Below are 12 crystals of three elements. Their onset of strong absorption and median optical transition energy were computed at the r2SCAN (shifted to the r2SCAN0 gap) level with VASP.

| crystal | structure | onset of absorption above 10 per μm (eV) | median optical transition energy (eV) |
|---|---|---|---|
| Ca4H3F5 | P-43m | 7.74 | 13.084 |
| SrSnO3 | I4/mcm | 5.65 | 12.137 |
| CaHF | half-Heusler | 7.56 | 11.646 |
| Ca4H7F | P-43m | 5.73 | 9.036 |
| Ti3Bi4O12 | I4/mmm | 5.43 | 8.252 |
| AgGaS2 | I-42d | 4.33 | 8.053 |
| Al3GaC3 | Pm | 4.93 | 7.668 |
| AlAgSe2 | I-42d | 4.52 | 7.590 |
| Al3Ga5C6 | Pm | 4.37 | 7.233 |
| AlGa7C6 | Pm | 4.03 | 6.873 |
| MgSiAs2 | I-42d | 3.70 | 5.761 |
| CdSnP2 | P-4m2 | 2.43 | 5.389 |

Look at the column for the onset of strong absorption. Its largest entry, 7.74 eV, is that of Ca4H3F5. Its smallest entry, 2.43 eV, is that of CdSnP2. A tendency appears when we sort by the onset of strong absorption. As the onset of strong absorption becomes higher, the median optical transition energy mostly becomes higher.

An exception to the trend: AlAgSe2 has a higher onset of strong absorption than AgGaS2 (4.52 eV against 4.33 eV), but a lower median optical transition energy (7.590 eV against 8.053 eV). Compare SrSnO3 and Ca4H7F. Their onsets of strong absorption are nearly equal, 5.65 eV and 5.73 eV. Their median optical transition energies differ clearly, 12.137 eV against 9.036 eV.